Calculated values (PBE, VASP) of the volume per atom and formation energy are listed for 13 crystals of space group P2_1/c that contain antimony.

```json
[
  {"crystal": "Na2TaSbO6", "volume per atom (Å³)": 12.0, "formation energy (eV/atom)": -2.12},
  {"crystal": "Ca2VSbO6", "volume per atom (Å³)": 12.1, "formation energy (eV/atom)": -2.37},
  {"crystal": "Ba2Sb2O5", "volume per atom (Å³)": 18.5, "formation energy (eV/atom)": -2.07},
  {"crystal": "CoSb2", "volume per atom (Å³)": 20.4, "formation energy (eV/atom)": -0.17},
  {"crystal": "CoBiSb", "volume per atom (Å³)": 21.9, "formation energy (eV/atom)": -0.04},
  {"crystal": "FeBiSb", "volume per atom (Å³)": 22.3, "formation energy (eV/atom)": 0.12},
  {"crystal": "CoAgSb4", "volume per atom (Å³)": 23.2, "formation energy (eV/atom)": 0.00},
  {"crystal": "CdNiSb4", "volume per atom (Å³)": 24.9, "formation energy (eV/atom)": -0.01},
  {"crystal": "RuSb4", "volume per atom (Å³)": 25.8, "formation energy (eV/atom)": 0.01},
  {"crystal": "NaSb", "volume per atom (Å³)": 30.4, "formation energy (eV/atom)": -0.33},
  {"crystal": "ZnFeSb4", "volume per atom (Å³)": 30.9, "formation energy (eV/atom)": 0.20},
  {"crystal": "ZnSb4", "volume per atom (Å³)": 31.1, "formation energy (eV/atom)": 0.08},
  {"crystal": "HgSb4", "volume per atom (Å³)": 34.5, "formation energy (eV/atom)": 0.06}
]
```

In most cases, the crystal with the higher formation energy also has the larger volume per atom. An exception: the formation energy of FeBiSb is higher than that of NaSb (0.12 eV/atom against -0.33 eV/atom), but its volume per atom is smaller (22.3 Å³ against 30.4 Å³). Range of the volume per atom: from 12.0 Å³ for Na2TaSbO6 to 34.5 Å³ for HgSb4. For the 3 crystals that contain oxygen, the volume per atom averages 14.2 Å³. For the remaining crystals it averages 26.5 Å³.